# Crystals of space group P6/mmm that contain silicon: lattice parameter a and density

This entry collects lattice parameter a and density of 9 crystals of space group P6/mmm that contain silicon. We calculated everything with SevenNet-l3i5, using SevenNet.

```
crystal    a (Å)  density (g/cm³)
CaSi2      4.066             2.56
FeSi       4.874             5.27
LiRu3Si2   5.446             6.40
LaFe3Si2   5.314             6.83
YRu3Si2    5.539             7.63
LaRu3Si2   5.740             8.14
AgRu3Si2   5.528             8.16
LaRu3SiGe  5.710             8.62
LaIr3Si2   5.629            12.52
```

Lattice parameter a and density tend to go up together here: where the lattice parameter a is larger, the density is mostly higher as well. LaRu3Si2 and LaIr3Si2 don't fit this. The lattice parameter a of LaRu3Si2 is larger (5.740 Å vs. 5.629 Å), but its density of 8.14 g/cm³ is lower than the 12.52 g/cm³ of LaIr3Si2. Of all crystals in the table, LaRu3Si2 has the largest lattice parameter a (5.740 Å) and CaSi2 the smallest lattice parameter a (4.066 Å). Among the crystals, 5 contain ruthenium. Their mean lattice parameter a is 5.593 Å, against 4.971 Å for the remaining ones.